Computed volume per atom and density for a set of crystals that contain oxygen

Using SevenNet at the SevenNet-0 level, the volume per atom and density were computed for 6 crystals that contain oxygen, and the table below reports them. No calculation is needed for the mean atomic mass, since it follows from the formula alone. Some of these crystals exist only on paper, and calculations like these cannot show whether all of them can be made.

| crystal | mean atomic mass (u) | volume per atom (Å³) | density (g/cm³) |
|---|---|---|---|
| BaHf2PbO6 (Amm2) | 79.8 | 14.710 | 9.003 |
| Sc2ZrPbO6 (R32) | 48.4 | 13.158 | 6.112 |
| ZrHfO4 (Cmmm) | 55.6 | 13.030 | 7.088 |
| Sc3InO6 (Cm) | 34.6 | 12.679 | 4.527 |
| Mg3Zn5O8 (Pm) | 33.0 | 12.339 | 4.439 |
| Mg4SiGeO8 (P3m1) | 23.3 | 11.085 | 3.487 |

Whether the table is sorted by mean atomic mass or by density, the crystals appear in the same sequence.